Calculated change in volume per atom and distance to the site's neighbours for point defects in crystals that contain strontium

The table gives change in volume per atom and distance to the site's neighbours of 12 point defects in crystals that contain strontium. These are calculated values, obtained with PET-MAD-S 1.6 in UPET 0.3.1.

```
crystal,crystal structure,defect,change in volume (%),mean distance to neighbours (Å)
SrTe,rock salt,"Ba-doped, cell of 32 atoms",1.1,3.4276
SrGa2Te4,Cccm,16.7% La,-0.9,3.4152
SrAg4BiSb,R3m,"Hg-doped, cell of 28 atoms",1.0,3.2199
Sr2ZnCu2S2O2,I4/mmm,10% Cl,3.8,3.0177
Sr2InPd2,C2/c,25% Ag,2.7,2.8567
Sr2TiNbO6,I4/m,"Ca-doped, cell of 30 atoms",-1.0,2.7824
SrCaAl4Si4,P2/m,25% In,3.7,2.6530
Sr2NCl,R-3m,14.3% O,-0.9,2.6464
SrGa2NiPt,P4/nmm,"Au-doped, cell of 30 atoms",1.8,2.5851
SrLi2GeS4,I-42m,"Ga-doped, +0.8% biaxial strain in the (001) plane, cell of 32 atoms",0.1,2.2594
Ba2SrHf3O9,Cmmm,11.1% F,1.2,2.0893
SrCuH3,cubic perovskite,"Cd-doped, cell of 40 atoms",3.3,2.0481
```

In this table the distance to the site's neighbours and the change in volume per atom show no clear relation. With 2.6530 Å and 2.6464 Å, SrCaAl4Si4 with 25% In and Sr2NCl with 14.3% O match in distance to the site's neighbours. In change in volume per atom they differ, at 3.7 % and -0.9 %.